This entry lists 6 manganese-doped crystals that contain carbon together with their substitution energy and distance to the site's neighbours, which I obtained from SevenNet-l3i5 calculations in SevenNet.

| crystal | crystal structure | defect | substitution energy (eV) | mean distance to neighbours (Å) |
|---|---|---|---|---|
| Hf2TiCN2 | P-3m1 | Mn-doped, cell of 24 atoms | 3.29 | 2.21 |
| Al2Fe6C | P4/mmm | Mn-doped, cell of 36 atoms | −0.05 | 1.91 |
| ZrTa4C5 | R-3m | Mn-doped, cell of 40 atoms | 3.38 | 2.25 |
| TaNbC2 | R-3m | Mn-doped, cell of 28 atoms | 2.38 | 2.19 |
| TiTa2C3 | I4/mmm | Mn-doped, cell of 30 atoms | 3.14 | 2.21 |
| NbC | rock salt | Mn-doped, cell of 32 atoms | 2.38 | 2.19 |

Mn-doped ZrTa4C5 has the largest distance to the site's neighbours in the table, 2.25 Å, and Mn-doped Al2Fe6C the smallest, 1.91 Å. I see the substitution energy and the distance to the site's neighbours rising together in most cases: a crystal with a higher substitution energy usually has a larger distance to the site's neighbours. The 3 crystals that contain tantalum have a mean distance to the site's neighbours of 2.22 Å, the others one of 2.10 Å.

For the defect energies I assume neutral defects and atoms exchanged with the pure elements.